Computed Young's modulus and bulk modulus for crystals that contain gallium

This table covers 17 crystals that contain gallium. The Young's modulus and bulk modulus shown for each were computed with MACE-MPA-0, and the runs were done in MACE 0.3.16.

| crystal | Young's modulus (GPa) | bulk modulus (GPa) |
|---|---|---|
| AlGa2Au3O6 (C2/m) | 142.5 | 139 |
| AlGaIn2O6 (P-6m2) | 201.2 | 168 |
| NaGa2Cd (Heusler) | 25.0 | 33 |
| AlGaIn2AsP3 (Cm) | 89.1 | 75 |
| NbGaPb2O6 (P4/mmm) | 191.1 | 160 |
| AlGaBP3 (P3m1) | 100.2 | 92 |
| Al2Ga4SbAs4P (C2) | 85.4 | 67 |
| AlGa2In2N5 (Imm2) | 188.6 | 143 |
| Ga2In3As3N2 (Cm) | 70.7 | 68 |
| AlGaIn3As5 (R3m) | 60.7 | 55 |
| GaBAsP (R3m) | 122.0 | 89 |
| Ga2InSb3 (C222_1) | 58.8 | 46 |
| Ga2In4Sb2AsP3 (Cm) | 63.7 | 55 |
| ZnAlGa3CdO8 (Cm) | 187.4 | 173 |
| ScGa3In2N6 (Cm) | 153.7 | 122 |
| Al3GaIn2P6 (Cm) | 101.3 | 85 |
| Al2Ga2Sb3As (R3m) | 66.6 | 52 |

The Young's modulus spans from 25.0 GPa for NaGa2Cd to 201.2 GPa for AlGaIn2O6. As a rule, the bulk modulus is higher where the Young's modulus is higher, with some exceptions. The trend does not hold for NbGaPb2O6 and ZnAlGa3CdO8. With 191.1 GPa against 187.4 GPa, NbGaPb2O6 has the higher Young's modulus, and still its bulk modulus, at 160 GPa, is lower than that of ZnAlGa3CdO8, at 173 GPa.